### Elastic constant C44 and Drude plasma energy for a set of crystals of space group P-6m2 that contain silver

For each of 7 crystals of space group P-6m2 that contain silver the table gives elastic constant C44 and Drude plasma energy from PBEsol calculations run in VASP.

```
crystal	C44 (GPa)	Drude plasma energy (eV)
Ag2AuPd	36.14	7.19
Al2CuAg	38.09	6.93
Al3Ag	32.82	8.79
In2CuAg	24.77	7.96
Co2CuAg	51.35	6.34
CoCu2Ag	46.24	6.54
GaAg2Au	30.18	7.09
```

In this table, a higher elastic constant C44 usually comes with a lower Drude plasma energy. An exception: Ag2AuPd has a higher elastic constant C44 than GaAg2Au (36.14 GPa against 30.18 GPa), yet its Drude plasma energy is higher (7.19 eV against 7.09 eV). Averaged over the 4 crystals that contain copper, the Drude plasma energy is 6.94 eV, against 7.69 eV for the rest.